### Crystals of space group Pmm2 compared by mean nearest-neighbour distances

We calculated the mean nearest-neighbour distances for 10 crystals of space group Pmm2 with PET-OMat-S in UPET, and the results are listed below. One column is different from the rest: the mean atomic mass follows from the formula and is not a calculated result.

| crystal | mean nearest-neighbour distance (Å) | mean atomic mass (u) |
|---|---|---|
| CaLaSn5Pb | 3.36 | 122 |
| Zr3Cd2Ag3 | 3.00 | 103 |
| Ag3AuPb3Sb | 2.98 | 158 |
| Fe3CoAg4Pt4 | 2.71 | 120 |
| ZnCdTeSe | 2.61 | 96 |
| TaWAs2 | 2.59 | 129 |
| HfVW2Si4 | 2.56 | 89 |
| In6As4PN | 2.49 | 86 |
| AlWN2 | 2.12 | 60 |
| KScSn2O6 | 2.10 | 42 |

As a general tendency, the mean nearest-neighbour distance is larger where the mean atomic mass is higher. The trend is not followed by TaWAs2 and Zr3Cd2Ag3. The mean atomic mass of TaWAs2 is higher (129 u, against 103 u for Zr3Cd2Ag3), while the mean nearest-neighbour distance of TaWAs2, at 2.59 Å, is smaller than the 3.00 Å of Zr3Cd2Ag3. The largest mean nearest-neighbour distance belongs to CaLaSn5Pb (3.36 Å), and the smallest to KScSn2O6 (2.10 Å).

One caution: these calculations can't show whether every crystal here can be made. Some are only known on paper.